Calculated lattice parameter a and bulk modulus of crystals of space group Pm-3m that contain carbon

I calculated the lattice parameter a and bulk modulus of 8 crystals of space group Pm-3m that contain carbon with r2SCAN in the unnamed plane-wave code and list the results in the table below. Unlike the other columns, the mean atomic mass requires no calculation and is derived from the formula alone.

| crystal | a (Å) | mean atomic mass (u) | bulk modulus (GPa) |
|---|---|---|---|
| TaW3C4 | 4.3872 | 97.56 | 373 |
| TaMo3C4 | 4.3873 | 64.61 | 344 |
| Zr3HfC4 | 4.6937 | 62.53 | 235 |
| Ta3WC4 | 4.4373 | 96.84 | 349 |
| Hf3NbC4 | 4.5961 | 84.55 | 263 |
| Nb4CN3 | 4.4286 | 53.21 | 322 |
| Sc3InC | 4.5427 | 52.34 | 104 |
| TiNb3C4 | 4.4483 | 46.83 | 302 |

At the upper end of the lattice parameter a values lies Zr3HfC4 with 4.6937 Å. At the lower end lies TaW3C4 with 4.3872 Å. I observe a tendency for the bulk modulus to decrease as the lattice parameter a increases, with some exceptions. Compare Zr3HfC4 and Sc3InC. The lattice parameter a of Zr3HfC4 is larger (4.6937 Å against 4.5427 Å), but its bulk modulus is higher (235 GPa against 104 GPa), contrary to the tendency. The 3 crystals that contain tantalum have a mean lattice parameter a of 4.4039 Å, against 4.5419 Å for the rest.